Listed below are 10 manganese-doped crystals with their density of states near the Fermi level, distance to the site's neighbours and change in volume per atom. All values were computed with PBEsol using VASP.

```
crystal,crystal structure,defect,DOS within 0.4 eV of the Fermi level (states/eV per atom),mean distance to neighbours (Å),change in volume (%)
Ir,fcc,"Mn-doped, cell of 27 atoms",0.9,2.677,-0.70
ZrMo2,cubic Laves,"Mn-doped, cell of 24 atoms",0.7,2.596,-1.30
Ni3Si,Cu3Au type,"Mn-doped, cell of 32 atoms",0.6,2.471,0.71
TiCrP,P-62m,"Mn-doped, cell of 27 atoms",0.5,2.607,-0.38
Al4CoNi3,P4/mmm,"Mn-doped, cell of 32 atoms",0.5,2.445,0.39
Al4CuRh,I422,"Mn-doped, cell of 24 atoms",0.4,2.520,0.49
Cu3AsSe4,I-42m,"Mn-doped, cell of 32 atoms",0.4,2.373,0.96
CoNi3Si4,R3,"Mn-doped, cell of 32 atoms",0.3,2.361,0.20
LiAl2Pd,Heusler,"Mn-doped, cell of 32 atoms",0.3,2.544,-0.79
OsB2,Pmmn,"Mn-doped, cell of 24 atoms",0.2,2.136,-2.05
```

The table shows a broad positive relation between distance to the site's neighbours and density of states near the Fermi level: a larger distance to the site's neighbours usually accompanies a higher density of states near the Fermi level. An exception is Mn-doped LiAl2Pd: its distance to the site's neighbours is larger than that of Mn-doped Al4CoNi3 (2.544 Å against 2.445 Å), yet its density of states near the Fermi level is lower (0.3 states/eV per atom against 0.5 states/eV per atom).